## Shear modulus, bulk modulus and density across crystals that contain nickel

The shear modulus, bulk modulus and density shown below for 14 crystals that contain nickel were calculated with SevenNet-0, with every run done in SevenNet 0.13.0.

\begin{tabular}{lrrr}
\hline
crystal & shear modulus (GPa) & bulk modulus (GPa) & density (g/cm³) \\
\hline
InNiAu2 (I-4m2) & 3 & 114 & 13.77 \\
NiPtIr2Ge4 (Pm) & 30 & 136 & 12.30 \\
MnCoNiPt (Imma) & 68 & 159 & 12.22 \\
NiPtSi (I-4m2) & 28 & 184 & 10.96 \\
FeNi6Pt (Cmmm) & 56 & 213 & 10.87 \\
MnCoNi5Au (Pmmm) & 54 & 184 & 10.60 \\
NiAu2Sn3 (R-3c) & 11 & 81 & 10.33 \\
Al4NiIr2Ru (Cmmm) & 42 & 201 & 10.17 \\
Ni3Ag2PdSn2 (Pm) & 20 & 121 & 9.80 \\
Co2Ni (CdI2 type) & 69 & 174 & 8.98 \\
NiPdGe2 (Pmn2\_1) & 22 & 118 & 8.56 \\
Mn2Fe4CoNi (Pmmm) & 53 & 164 & 7.99 \\
Fe2CoNiB2 (Cm) & 87 & 201 & 7.82 \\
Al6Co2Ni (P-3m1) & 43 & 132 & 4.18 \\
\hline
\end{tabular}

Crystals with a higher bulk modulus tend to have a higher shear modulus as well, though not without exceptions. The trend has exceptions. Al4NiIr2Ru has a higher bulk modulus than MnCoNiPt (201 GPa against 159 GPa), yet its shear modulus, 42 GPa, is lower than that of MnCoNiPt, 68 GPa. Calculations of this kind do not show whether all of these crystals can be made, and some of them exist only on paper.